Computed band gaps for crystals that contain selenium

Calculated values of the band gaps are reported for 10 crystals that contain selenium. GPAW was used throughout, with HSE06@PBE as the method. Prior to these calculations, all structures were relaxed at the PBE level. No calculation is involved in the mean atomic mass, which is fixed by the formula of each compound. Calculations of this kind do not establish whether all of these crystals can be made, and some of them exist only on paper.

| crystal | band gap (eV) | mean atomic mass (u) |
|---|---|---|
| Mg2Zn2SeS3 (P3m1) | 2.77 | 44 |
| GeSe2 (I-42d) | 2.43 | 77 |
| Zn6Se5S (Cm) | 2.23 | 68 |
| Mg2CdHgSe4 (Pmm2) | 1.76 | 85 |
| Bi2Se3 (Pnma) | 1.51 | 131 |
| HfAg4SnPb2Se8 (C2) | 1.28 | 111 |
| GaIn2BiSe6 (R3) | 1.16 | 98 |
| ZnCdPb3Se5 (Cm) | 1.01 | 119 |
| Ga2Tl2Te3Se (Cmmm) | 0.93 | 126 |
| SnPb2Se2S (P3m1) | 0.41 | 121 |

On the whole, crystals with a higher mean atomic mass are found to have a smaller band gap. A deviation is observed for Bi2Se3 compared with ZnCdPb3Se5. Its mean atomic mass is higher (131 u against 119 u), but its band gap (1.51 eV) is larger than that of ZnCdPb3Se5 (1.01 eV).